Using VASP 6.6.1 with TPSS, the band gaps were calculated for 8 crystals that contain yttrium, and the results are collected below. All calculations start from geometries previously relaxed with PBEsol. Unlike the other columns, the mean atomic mass is determined by the formula alone.

| crystal | structure | mean atomic mass (u) | band gap (eV) |
|---|---|---|---|
| YVO4 | I4_1/amd | 33.97 | 3.04 |
| Y2GaBN4 | Pm | 39.30 | 1.79 |
| YNbO4 | P-4m2 | 40.97 | 1.75 |
| Y2AlGaN4 | Cmmm | 41.32 | 0.62 |
| YSc2N3 | I4/mmm | 36.81 | 0.00 |
| YNi4B | P6/mmm | 55.75 | 0.00 |
| YSc4AlN6 | P4mm | 31.65 | 0.00 |
| Y2Sc5N7 | C2/m | 35.76 | 0.00 |

Within this set, the band gap shows no consistent dependence on the mean atomic mass. Separating the table into the 3 crystals that contain scandium and the rest gives mean values of band gap of 0.00 eV and 1.44 eV, respectively.